Films with (010) faces and their surface energy and electron affinity

Here are 11 films with (010) faces. The columns show surface energy and electron affinity. These are calculated values. The method is PBE, and the program is the unnamed code.

```
crystal           crystal structure    film  surface energy (J/m²)  electron affinity (eV)
Sn3PbO8(010)                   Cmmm   6.9 Å                   0.70                     7.0
ScAl3Ga2N6(010)                C2/m   8.9 Å                   2.51                     4.7
ZnCd3Se2S2(010)                  Cm  10.4 Å                   0.28                     4.3
Ag2S(010)                      Cmcm  14.8 Å                   0.13                     4.2
La2NiSnO6(010)               P2_1/c   5.8 Å                   0.93                     3.8
Cd2HgTe2Se(010)                Imm2   4.6 Å                   0.13                     3.8
ZnBe3TeSe2S(010)                 Cm   3.8 Å                   0.59                     3.8
Cd5Te4Se(010)                   R3m   4.6 Å                   0.16                     3.6
Mg2ZnSi3N6(010)                  Cm   9.2 Å                   0.94                     3.4
Sc2InN3(010)                   Immm   9.2 Å                   0.94                     2.9
YGaIn2N4(010)                    Cm   3.6 Å                   0.94                     2.8
```

The mean surface energy is 1.33 J/m² for the 4 crystals that contain nitrogen. It is 0.42 J/m² for the remaining ones. Compare the surface energy with the electron affinity. No clear pattern appears.